None of the values in this table are measured. The gap between filled and empty levels and change in volume per atom of these 7 sodium-doped crystals come from r2SCAN calculations carried out in VASP.

```
crystal,crystal structure,defect,gap between filled and empty levels (eV),change in volume (%)
LiBr,wurtzite,"Na-doped, cell of 36 atoms",5.61,1.98
K3NbO8,I-42m,"Na-doped, cell of 48 atoms",3.31,-1.74
KLaTi2O6,P4/mmm,"Na-doped, cell of 40 atoms",2.31,-0.56
K2PdCl4,P4/mmm,"Na-doped, cell of 28 atoms",1.63,-2.30
Cu2ZnSnS4,I-4,"Na-doped, cell of 32 atoms",0.00,1.88
AlN,wurtzite,"Na-doped, cell of 48 atoms",0.00,1.91
Sc4C3,I-43d,"Na-doped, cell of 28 atoms",0.00,-0.07
```

Knowing the gap between filled and empty levels of a crystal here tells you little about its change in volume per atom.